## The volume per atom, formation energy, minimum direct gap and effective hole mass of crystals of space group R3m

Calculations with r2SCAN+D3(BJ) in VASP gave the volume per atom, formation energy, minimum direct gap and effective hole mass of 7 crystals of space group R3m. The table below shows the results.

```
crystal	volume per atom (Å³)	formation energy (eV/atom)	minimum direct gap (eV)	hole mass (mₑ)
ScSbSe3	25.4	-1.1025	1.12	0.695
WS2	18.0	-0.9801	1.98	0.639
Al2TeSe	28.0	-0.5849	1.82	0.434
InBi3S6	25.1	-0.5481	1.19	0.945
Ga2TeS	25.8	-0.5391	0.98	0.425
Bi4Te3S3	30.2	-0.3776	0.55	1.618
CdPbTe2	38.3	-0.2812	0.98	0.430
```

Most crystals with a higher formation energy also show a larger volume per atom. WS2 and ScSbSe3 are an exception. WS2 has the higher formation energy (-0.9801 eV/atom against -1.1025 eV/atom). Yet its volume per atom is smaller, at 18.0 Å³ against 25.4 Å³.